# Maximum gap near the Fermi level and maximum atomic spin moment of point defects in crystals that contain indium

We calculated the maximum gap near the Fermi level and maximum atomic spin moment of 8 point defects in crystals that contain indium. The method was HSE03. The calculations ran in VASP 6.6.1. The structures used here come from an earlier relaxation with PBEsol.

```
crystal    crystal structure                                                defect  max. gap near the Fermi level (eV)  max. spin moment of an atom (μB)
GaIn2As2P               Imm2  As vacancy (next to 2 Ga and 2 In), cell of 29 atoms                               1.169                               0.0
InAlSb2                 P3m1                     In interstitial, cell of 37 atoms                               0.885                               0.0
Al3In2As5               Imm2           As vacancy (next to 4 Al), cell of 29 atoms                               0.221                               0.1
Al2In3P5                Imm2             P vacancy (site 1 of 3), cell of 29 atoms                               0.999                               0.2
MgIn4CdO8              F-43m                   Mg-on-In antisite, cell of 28 atoms                               2.306                               0.3
ScGa2InO6              P-3m1                            Zn-doped, cell of 30 atoms                               2.779                               0.3
AlGaIn2O6              P-6m2                          In vacancy, cell of 29 atoms                               2.520                               0.4
MnIn2O4               spinel                   Mn-on-In antisite, cell of 28 atoms                               1.681                               4.5
```

As a rule, a larger maximum atomic spin moment goes with a larger maximum gap near the Fermi level in this table. The tendency does not hold for the Mn-on-In antisite in MnIn2O4 and Zn-doped ScGa2InO6. The maximum atomic spin moment of the Mn-on-In antisite in MnIn2O4 is 4.5 μB, that of Zn-doped ScGa2InO6 is 0.3 μB. The maximum gap near the Fermi level of the Mn-on-In antisite in MnIn2O4 is 1.681 eV, that of Zn-doped ScGa2InO6 is 2.779 eV, so it is smaller for the Mn-on-In antisite in MnIn2O4.